**Change in volume per atom and distance to the site's neighbours for a set of point defects in crystals that contain tin**

The table below lists change in volume per atom and distance to the site's neighbours for 17 point defects in crystals that contain tin, all calculated at the PBE+D3(BJ) level with GPAW 26.7.0.

<table>
<tr><th>crystal</th><th>crystal structure</th><th>defect</th><th>change in volume (%)</th><th>mean distance to neighbours (Å)</th></tr>
<tr><td>ZrSn3Se8</td><td>P-3m1</td><td>4.17% I</td><td>3.545</td><td>3.04</td></tr>
<tr><td>Sn2SeS3</td><td>P3m1</td><td>16.7% Br, −1% biaxial strain in the (0001) plane</td><td>2.763</td><td>2.93</td></tr>
<tr><td>Pt2SnSe6</td><td>P-3m1</td><td>Br-doped, cell of 36 atoms</td><td>1.584</td><td>2.90</td></tr>
<tr><td>SrSnNCl</td><td>R3m</td><td>25% Tl</td><td>−1.857</td><td>2.89</td></tr>
<tr><td>ZrSnSe3S</td><td>P3m1</td><td>Br-doped, −1% biaxial strain in the (0001) plane, cell of 24 atoms</td><td>0.379</td><td>2.80</td></tr>
<tr><td>HfSnSe3S</td><td>P3m1</td><td>16.7% Br</td><td>0.090</td><td>2.79</td></tr>
<tr><td>ZrSnSe2S2</td><td>P2/m</td><td>25% Cl, +3% biaxial strain in the (100) plane</td><td>2.194</td><td>2.78</td></tr>
<tr><td>Sn3Se5S</td><td>P3m1</td><td>As-doped, cell of 36 atoms</td><td>−0.254</td><td>2.74</td></tr>
<tr><td>HfSnSe4</td><td>P-3m1</td><td>Cl-doped, cell of 24 atoms</td><td>−0.860</td><td>2.68</td></tr>
<tr><td>TiSnSe2S2</td><td>P3m1</td><td>25% P</td><td>−2.380</td><td>2.65</td></tr>
<tr><td>HfSnSe2S2</td><td>P3m1</td><td>Zr-doped, cell of 24 atoms</td><td>0.192</td><td>2.64</td></tr>
<tr><td>ZrSnSe4</td><td>P2/m</td><td>Ga-doped, −3% biaxial strain in the (100) plane, cell of 24 atoms</td><td>−1.406</td><td>2.63</td></tr>
<tr><td>PtSnSe4</td><td>P-3m1</td><td>Al-doped, cell of 24 atoms</td><td>−3.083</td><td>2.59</td></tr>
<tr><td>PtSnSe2S2</td><td>Pm</td><td>P-doped, cell of 24 atoms</td><td>−3.512</td><td>2.52</td></tr>
<tr><td>NbSnS4</td><td>P-3m1</td><td>Ga-doped, cell of 24 atoms</td><td>−3.129</td><td>2.45</td></tr>
<tr><td>Mo2Sn2SeS7</td><td>P3m1</td><td>25% Re</td><td>0.210</td><td>2.41</td></tr>
<tr><td>SnO</td><td>P4/nmm</td><td>25% N, +1.2% biaxial strain in the (001) plane</td><td>−1.442</td><td>2.18</td></tr>
</table>

In general, the distance to the site's neighbours is larger where the change in volume per atom is larger, with some exceptions. Against this trend, Mo2Sn2SeS7 with 25% Re has a larger change in volume per atom than SrSnNCl with 25% Tl (0.210 % and −1.857 %), but its distance to the site's neighbours of 2.41 Å is smaller than the 2.89 Å of SrSnNCl with 25% Tl. On average, the change in volume per atom comes to −0.038 % for the 14 crystals that contain selenium, against −2.143 % for the rest. At 3.545 %, the change in volume per atom of ZrSn3Se8 with 4.17% I is the largest in the set, while P-doped PtSnSe2S2 comes lowest with −3.512 %.